### Minimum direct gaps for a set of crystals that contain nitrogen

For this exercise I calculated the minimum direct gaps of 12 crystals that contain nitrogen with HSE06, running VASP, and collected the results in the table below. For the structures themselves I relied on a prior relaxation with r2SCAN. Only the mean atomic mass is not a calculated result here. The formula determines it.

```
crystal     structure  mean atomic mass (u)  minimum direct gap (eV)
AlIn3N4            Cm                 53.43                     1.43
GaBPN          Pmc2_1                 31.38                     1.51
ScInN2           P3m1                 46.95                     1.79
Sc5In3N8         P3m1                 42.58                     1.85
YAl5N6          P-3m1                 25.65                     2.27
LaN          wurtzite                 76.46                     2.46
Zr2N2O             Cc                 45.29                     3.18
TiSiN2O          P2_1                 23.99                     3.80
ZnCN2            R-3m                 26.35                     4.75
AlN          P4_2/mnm                 20.49                     5.25
AlN       zinc blende                 20.49                     5.56
Si3N4          P6_3/m                 20.04                     6.02
```

A higher mean atomic mass tends to come with a smaller minimum direct gap here, although the pattern is not strict. Not every pair fits. The minimum direct gap of LaN is larger than that of GaBPN (2.46 eV against 1.51 eV), although the mean atomic mass of LaN is higher (76.46 u against 31.38 u). A mean minimum direct gap of 1.69 eV holds for the 3 crystals that contain indium, and one of 3.87 eV for all others.